## Survey of band gap, volume per atom and density in crystals that contain zinc

Each row gives the calculated band gap, volume per atom and density for one of 8 crystals that contain zinc. The calculations used LAK, run in VASP 6.6.1.

```
crystal,structure,band gap (eV),volume per atom (Å³),density (g/cm³)
MgZnO2,P4/mmm,2.498,9.729,5.192
Zn4SiSnO8,F-43m,2.180,10.932,5.819
TiZnNi2,Heusler,0.000,12.915,7.413
ZnSnN2,Pmc2_1,0.726,13.913,6.329
ZnS,wurtzite,3.058,20.374,3.971
ZnPb2O3,C2/m,2.014,20.712,7.052
Mg3ZnSe2S2,P3m1,3.004,23.923,3.127
MgZnTe2,P3m1,1.895,32.490,4.407
```

Where the density is higher, the band gap is mostly smaller. The trend does not hold for Zn4SiSnO8 against MgZnTe2. Although Zn4SiSnO8 has a higher density, 5.819 g/cm³ compared with 4.407 g/cm³, its band gap of 2.180 eV is larger than the 1.895 eV of MgZnTe2. ZnS shows the largest band gap of the set, 3.058 eV, and TiZnNi2 the smallest, 0.000 eV.